# Fermi velocity and density of states near the Fermi level for crystals of space group Fm-3m: calculated values

We computed Fermi velocity and density of states near the Fermi level with WC in Elk 10.4.9 for 14 crystals of space group Fm-3m, and the table gives the results. The geometries come from an earlier relaxation with PBEsol. The mean atomic mass column is not a result of the calculations but follows from the formula.

| crystal | mean atomic mass (u) | mean Fermi velocity (×10⁵ m/s) | DOS within 0.2 eV of the Fermi level (states/eV per atom) |
|---|---|---|---|
| AlNi3 | 50.8 | 3.1 | 0.71 |
| InMo3 | 100.7 | 3.8 | 0.81 |
| InW3 | 166.6 | 4.1 | 0.79 |
| AlMo3 | 78.7 | 4.6 | 0.82 |
| Li3Zn | 21.5 | 7.4 | 0.45 |
| Li3Ge | 23.4 | 7.6 | 0.33 |
| Li3Cd | 33.3 | 7.7 | 0.45 |
| Li3Ga | 22.6 | 8.2 | 0.39 |
| NaLi3 | 11.0 | 8.3 | 0.46 |
| Li3Pb | 57.0 | 8.4 | 0.32 |
| Li3In | 33.9 | 8.5 | 0.39 |
| InSn3 | 117.7 | 10.7 | 0.58 |
| AlCu3 | 54.4 | 11.7 | 0.27 |
| AlAg3 | 87.6 | 13.4 | 0.26 |

At one end of the Fermi velocity range we find AlAg3 with 13.4 ×10⁵ m/s, and at the other end AlNi3 with 3.1 ×10⁵ m/s. As a rule, crystals with a higher density of states near the Fermi level here have a lower Fermi velocity, though not every pair follows it. The tendency does not hold for InSn3 and Li3Ge. The density of states near the Fermi level is 0.58 states/eV per atom for InSn3 and 0.33 states/eV per atom for Li3Ge, while the Fermi velocity is 10.7 ×10⁵ m/s and 7.6 ×10⁵ m/s respectively, so the Fermi velocity of InSn3 is higher.